### Films that contain tungsten and their surface energy and density of states near the Fermi level

This table presents the surface energy and density of states near the Fermi level of 8 films that contain tungsten. The values were computed with PBE using GPAW 26.7.0.

```
crystal,crystal structure,film,surface energy (J/m²),DOS within 0.2 eV of the Fermi level (states/eV per atom)
GaW4S8(001),F-43m,4.9 Å,0.4,0.4
WAs2(110),C2/m,6.2 Å,1.1,0.6
TiGa6W(010),C2/m,9.5 Å,1.3,0.6
WSiN2(11-20),P3m1,8.7 Å,1.7,0.1
VW2Si6(001),Fmmm,6.8 Å,2.2,0.7
CuW(110),P4/mmm,7.5 Å,2.4,0.8
W3Mo(0001),R-3m,5.5 Å,3.4,1.0
WMoC2(100),Imm2,4.4 Å,3.6,0.7
```

As a rule, those crystals whose density of states near the Fermi level is higher also have a surface energy that is higher. An exception is WAs2(110) compared with WSiN2(11-20). Its density of states near the Fermi level is higher: 0.6 states/eV per atom versus 0.1 states/eV per atom. Its surface energy is lower: 1.1 J/m² versus 1.7 J/m². Of all the entries, W3Mo(0001) shows the highest density of states near the Fermi level (1.0 states/eV per atom) and WSiN2(11-20) the lowest (0.1 states/eV per atom).